### Results for crystals of space group Amm2: volume per atom and density

For 10 crystals of space group Amm2, volume per atom and density were calculated with LDA in GPAW 26.7.0 and are tabulated below. The mean atomic mass is taken from the formula rather than computed.

| crystal | volume per atom (Å³) | density (g/cm³) | mean atomic mass (u) |
|---|---|---|---|
| ZrSiO4 | 22.78 | 2.23 | 31 |
| Si7C | 17.02 | 2.54 | 26 |
| Al2Ga2AsP3 | 20.62 | 3.64 | 45 |
| AlGa3AsP3 | 20.61 | 4.07 | 50 |
| TiVSi4 | 13.08 | 4.47 | 35 |
| Ga4AsP3 | 20.60 | 4.50 | 56 |
| TiNbSi4 | 14.02 | 5.00 | 42 |
| TiTaSi4 | 14.00 | 6.74 | 57 |
| WMoSi2Ge2 | 13.85 | 9.62 | 80 |
| W3Mo3B2P2 | 12.39 | 12.37 | 92 |

Broadly, a crystal with a higher density has a smaller volume per atom. This does not hold for AlGa3AsP3 and Si7C. Although AlGa3AsP3 has the higher density (4.07 g/cm³ against 2.54 g/cm³), its volume per atom of 20.61 Å³ is larger than the 17.02 Å³ of Si7C.

AlGa3AsP3 has the larger volume per atom, yet it is denser than Si7C. This is because its atoms are heavier on average (50 u against 26 u). With almost equal densities of 4.47 g/cm³ and 4.50 g/cm³, TiVSi4 and Ga4AsP3 still differ clearly in volume per atom: 13.08 Å³ against 20.60 Å³.